Using CP2K and the PBE+D3 method, we computed the ionisation energy, band gap and electron affinity for 6 sheets that contain oxygen, and the table gathers them in one place. These calculations start from structures that had already been relaxed, using PBE+D3(BJ) rather than the method applied here.

| crystal | form | ionisation energy (eV) | band gap (eV) | electron affinity (eV) |
|---|---|---|---|---|
| CdBiClO2 | single layer | 6.86 | 3.2 | 3.70 |
| InClO | single layer | 7.73 | 2.6 | 5.09 |
| ZnSn2O3 | single layer | 5.15 | 2.3 | 2.82 |
| Hg2GeO4 | 2 layers | 6.73 | 2.2 | 4.49 |
| BiIO | single layer | 6.27 | 1.7 | 4.61 |
| SnO | 3 layers | 4.28 | 0.5 | 3.81 |

No crystal here exceeds CdBiClO2 in band gap, which reaches 3.2 eV, and none falls below SnO, at 0.5 eV. Crystals with a larger band gap tend to have a higher ionisation energy as well. One exception is CdBiClO2. Its band gap of 3.2 eV is larger than the 2.6 eV of InClO, but its ionisation energy, at 6.86 eV, is lower than that of InClO, at 7.73 eV.